Here we look at 8 elemental crystals. Their elastic constant C44 and Young's modulus were calculated with MS2, using VASP, and are given in the table.

| crystal | structure | C44 (GPa) | Young's modulus (GPa) |
|---|---|---|---|
| W | bcc | 155.56 | 416 |
| Mo | bcc | 115.55 | 344 |
| Cu | fcc | 117.68 | 190 |
| Pd | fcc | 64.85 | 119 |
| V | bcc | 17.59 | 85 |
| Au | fcc | 36.86 | 71 |
| Nb | bcc | 11.77 | 65 |
| Te | P3_121 | 37.97 | 46 |

Of all the crystals in the table, W has the highest elastic constant C44 (155.56 GPa) and Nb the lowest (11.77 GPa). In general, the elastic constant C44 and the Young's modulus go up together, although not in every case. This does not hold for Te and V, though: the elastic constant C44 of Te is higher (37.97 GPa compared with 17.59 GPa), yet its Young's modulus is lower than that of V (46 GPa compared with 85 GPa).